Effective electron mass and minimum direct gap of single layers: calculated values

For each of 10 single layers, the effective electron mass and minimum direct gap were calculated with r2SCAN using VASP and are given in the table below.

```
crystal     electron mass (mₑ)  minimum direct gap (eV)
As6Te4Se4S                0.13                     1.32
CaI2                      0.65                     4.93
ScBi2SbTe6                0.25                     1.45
GeO                       0.63                     3.31
Ga6Se5S                   0.20                     2.58
ZnSnS2                    0.55                     2.30
ScBiSb2S6                 0.29                     1.82
BiCl3                     0.76                     3.81
ScGeBiSe4                 0.37                     1.39
ZnSn3O4                   0.84                     3.00
```

ZnSn3O4 has the largest effective electron mass in the table, 0.84 mₑ, and As6Te4Se4S the smallest, 0.13 mₑ. Crystals with a larger minimum direct gap mostly have a larger effective electron mass as well.

Compare Ga6Se5S and ScGeBiSe4. The minimum direct gap is 2.58 eV for Ga6Se5S and 1.39 eV for ScGeBiSe4, and the effective electron mass is 0.20 mₑ for Ga6Se5S and 0.37 mₑ for ScGeBiSe4. The crystal with the larger minimum direct gap thus has the smaller effective electron mass, against the tendency. CaI2 also runs against the tendency. Its minimum direct gap is larger than that of ZnSn3O4 (4.93 eV against 3.00 eV), yet its effective electron mass is smaller than that of ZnSn3O4 (0.65 mₑ against 0.84 mₑ). For the 3 crystals that contain selenium, the mean effective electron mass is 0.23 mₑ, compared with 0.57 mₑ for the others.